The 8 crystals that contain cadmium in the table are listed with their formation energy and density. These were obtained from calculations with SevenNet-0 in SevenNet. The mean atomic mass comes from the formula alone, not from the calculations.

```
crystal     structure  mean atomic mass (u)  formation energy (eV/atom)  density (g/cm³)
Ga2CdS4           I-4                    54                       -0.69            3.815
Cd3Br3ClF2       Fmm2                    72                       -1.29            3.919
Zn4CdS5         I-4m2                    53                       -0.77            4.155
Be3CdO4          Amm2                    25                       -2.13            4.396
Ca3CdCu2O6       P2/m                    38                       -1.77            4.884
CdNiCu3Se4      P-43m                    75                       -0.17            5.824
ScAlCdAg        F-43m                    73                       -0.25            6.291
ZnCdO2           R-3m                    52                       -1.16            7.317
```

In the table, CdNiCu3Se4 has the highest formation energy, at -0.17 eV/atom, and Be3CdO4 has the lowest formation energy, at -2.13 eV/atom. The mean atomic mass and the formation energy tend to rise together. Cd3Br3ClF2 and Zn4CdS5 run against this tendency. Cd3Br3ClF2 has the higher mean atomic mass, 72 u against 53 u, but its formation energy, -1.29 eV/atom, is lower than the -0.77 eV/atom of Zn4CdS5. Of the crystals in the table, 3 contain oxygen. Their mean formation energy is -1.69 eV/atom, against -0.63 eV/atom for the remaining ones. Cd3Br3ClF2 and ScAlCdAg have nearly the same mean atomic mass (72 u and 73 u) but clearly different values of formation energy (-1.29 eV/atom and -0.25 eV/atom).